# Calculated elastic constant C11 and bulk modulus for crystals that contain indium

Listed below are 14 crystals that contain indium with their elastic constant C11 and bulk modulus, all calculated in Quantum ESPRESSO with LDA.

```
crystal             C11 (GPa)  bulk modulus (GPa)
Al3GaIn2N6 (P3m1)         462               234.7
AlInO3 (P6_3/mmc)         321               213.0
YScInN3 (P3m1)            374               197.7
Al2GaInN4 (P3m1)          318               185.3
ScInO3 (R3c)              308               183.2
Y3InN4 (R-3m)             345               182.1
ScInO3 (P6_3/mmc)         287               180.2
InN (zinc blende)         187               148.7
LiIn2Rh (Heusler)         144               118.0
InP (zinc blende)         102                72.7
In2AsP (I-42d)             92                65.5
InAs (zinc blende)         84                60.6
LaIn (CsCl type)           70                59.1
Li5InTeN2 (P4/mmm)         77                50.7
```

Al3GaIn2N6 has the highest elastic constant C11 in the table (462 GPa). The lowest belongs to LaIn (70 GPa). In most cases, a crystal with a higher bulk modulus also has a higher elastic constant C11. Compared with Y3InN4, Al2GaInN4 has the higher bulk modulus (185.3 GPa against 182.1 GPa) and still the lower elastic constant C11 (318 GPa against 345 GPa). A mean elastic constant C11 of 367 GPa holds for the 3 crystals that contain aluminium, and one of 188 GPa for the others. In the series InN 187 GPa, InP 102 GPa, InAs 84 GPa, one element moves down its group and the elastic constant C11 falls at each step.